### Numerical results for crystals of two elements: bulk modulus, band gap and density

This table contains 9 crystals of two elements. For each, the bulk modulus, band gap and density were calculated with PBE+D3(BJ) in the unnamed code.

```
crystal,structure,bulk modulus (GPa),band gap (eV),density (g/cm³)
TaC,rock salt,339,0.00,14.6
ZrN,rock salt,262,0.00,7.4
HfO2,fluorite,254,3.78,10.7
CoSi2,fluorite,194,0.00,5.1
NiSi2,fluorite,159,0.00,4.9
TiAl3,I4/mmm,115,0.00,3.5
Al2Cu,I4/mcm,111,0.00,4.6
Na2S,antifluorite,32,2.64,1.9
SiO2,P4_12_12,17,5.65,2.4
```

Across the table, the density mostly increases with the bulk modulus. ZrN and HfO2 depart from this tendency. The bulk modulus of ZrN is higher (262 GPa against 254 GPa), but its density is lower (7.4 g/cm³ against 10.7 g/cm³). TaC shows the highest bulk modulus in the table, 339 GPa. The lowest bulk modulus, 17 GPa, belongs to SiO2.

As a rule, PBE+D3(BJ) yields band gaps smaller than those measured.